## A table of effective electron mass, band gap, mean nearest-neighbour distance and effective hole mass for crystals that contain strontium

For 9 crystals that contain strontium, the effective electron mass, band gap, mean nearest-neighbour distance and effective hole mass were calculated with WC, using GPAW 26.7.0. The results are gathered in the table below.

\begin{tabular}{lrrrr}
\hline
crystal & electron mass (mₑ) & band gap (eV) & mean nearest-neighbour distance (Å) & hole mass (mₑ) \\
\hline
SrClF (P4/nmm) & 0.548 & 5.8 & 2.67 & 1.45 \\
SrIF (P4/nmm) & 0.371 & 4.3 & 2.79 & 0.84 \\
Sr3SeO2 (P-3m1) & 0.456 & 1.5 & 2.69 & 0.59 \\
SrSe (CsCl type) & 0.390 & 1.2 & 3.26 & 0.33 \\
SrAg2S2 (P-3m1) & 0.135 & 0.7 & 2.68 & 0.31 \\
SrPH (R3m) & 0.376 & 0.6 & 1.86 & 0.30 \\
SrAsH (R3m) & 0.349 & 0.5 & 1.95 & 0.23 \\
SrAg2Te2 (P-3m1) & 0.092 & 0.8 & 2.91 & 0.18 \\
SrAg2Se2 (P-3m1) & 0.068 & 0.4 & 2.78 & 0.16 \\
\hline
\end{tabular}

If we compare the band gap with the effective hole mass, we see a general tendency for a larger band gap to come with a larger effective hole mass. SrAg2Te2 and SrPH are one example that goes against this tendency. SrAg2Te2 has the larger band gap (0.8 eV against 0.6 eV), but its effective hole mass is smaller: 0.18 mₑ against 0.30 mₑ.

Band gaps calculated with WC are usually smaller than measured ones.